We calculated the mean nearest-neighbour distance and band gap of 15 single layers with rSCAN, using GPAW. The values are collected below.

| crystal | mean nearest-neighbour distance (Å) | band gap (eV) |
|---|---|---|
| ZnCdF4 | 2.0729 | 4.6 |
| CaI2 | 3.1505 | 4.4 |
| ZnCdBr4 | 2.6605 | 4.0 |
| CdBr2 | 2.7925 | 3.9 |
| SnO | 2.2154 | 3.4 |
| CdI2 | 3.0125 | 2.9 |
| AlBP2 | 1.9635 | 1.9 |
| GaInSeS | 2.5013 | 1.8 |
| CdSnSe2 | 2.6241 | 1.7 |
| PtSeS | 2.4416 | 1.7 |
| MoS2 | 2.4030 | 1.7 |
| HfSeO | 2.3089 | 1.5 |
| YCl | 2.7628 | 0.0 |
| TiSe2 | 2.5525 | 0.0 |
| HfWSe4 | 2.5759 | 0.0 |

ZnCdBr4 and CdSnSe2 are almost equal in mean nearest-neighbour distance, 2.6605 Å and 2.6241 Å, while the band gap is 4.0 eV for ZnCdBr4 and 1.7 eV for CdSnSe2. Knowing the mean nearest-neighbour distance of a crystal in this table says little about its band gap. The 6 crystals that contain selenium have a mean band gap of 1.1 eV, the others one of 3.0 eV.